## Tabulated elastic constant C44 and elastic constant C33 for crystals of four elements

The table that follows gives calculated values of elastic constant C44 and elastic constant C33 for 12 crystals of four elements. All calculations were run in GPAW 26.7.0 with r2SCAN.

| crystal | C44 (GPa) | C33 (GPa) |
|---|---|---|
| Al4SeC2S (I-4) | 99 | 170 |
| Be2SiGeP4 (I-4) | 88 | 171 |
| Be2GeSnP4 (I-4) | 74 | 148 |
| AlGaInP3 (P3m1) | 39 | 164 |
| ZnAg2SiS4 (I-4) | 25 | 79 |
| NbCu3Te3Se (R3m) | 24 | 60 |
| GaAgHg2Te4 (I-4) | 22 | 55 |
| Cd2HgTe2Se (I-4m2) | 20 | 53 |
| NbAg3Te3Se (R3m) | 14 | 35 |
| MgCdHgSe3 (P3m1) | 13 | 79 |
| Cd2HgTe2S (P3m1) | 13 | 75 |
| Li3NbTe3Se (R3m) | 8 | 13 |

A higher elastic constant C33 generally goes along with a higher elastic constant C44 in this table. The tendency is not without exceptions. Thus MgCdHgSe3 has a higher elastic constant C33 than GaAgHg2Te4 (79 GPa against 55 GPa), yet its elastic constant C44 is lower: 13 GPa compared with 22 GPa. The elastic constant C44 ranges from 8 GPa for Li3NbTe3Se to 99 GPa for Al4SeC2S.